The effective hole mass and lattice parameter c were calculated for 9 crystals of space group I-4 that contain selenium. The method is HSE06. The program is VASP 6.6.1. Note on the mean atomic mass: it is taken from the formula. It was not calculated.

\begin{tabular}{lrrr}
\hline
crystal & mean atomic mass (u) & hole mass (mₑ) & c (Å) \\
\hline
In4SeC2S & 74 & 0.22 & 10.74 \\
Ga4SeC2S & 52 & 0.31 & 9.87 \\
NaGa2AgSe4 & 73 & 0.45 & 10.63 \\
TlCu2BSe4 & 82 & 0.23 & 10.93 \\
Al4SeC2S & 30 & 0.45 & 9.72 \\
CdCuAgSiSe4 & 78 & 0.36 & 11.43 \\
InCdAgSiSe4 & 85 & 0.70 & 12.15 \\
LiCdAgSiSe4 & 71 & 0.90 & 11.88 \\
NaAl2AgSe4 & 63 & 1.45 & 10.54 \\
\hline
\end{tabular}

Crystals with a larger lattice parameter c mostly have a higher mean atomic mass. Compare LiCdAgSiSe4 and In4SeC2S. LiCdAgSiSe4 has a larger lattice parameter c, 11.88 Å against 10.74 Å. Yet its mean atomic mass is lower, 71 u against 74 u.

Consider Al4SeC2S 9.72 Å, Ga4SeC2S 9.87 Å, In4SeC2S 10.74 Å. One element goes down a group from each crystal to the next. The lattice parameter c rises every time. The lattice parameter c is largest for InCdAgSiSe4 (12.15 Å) and smallest for Al4SeC2S (9.72 Å).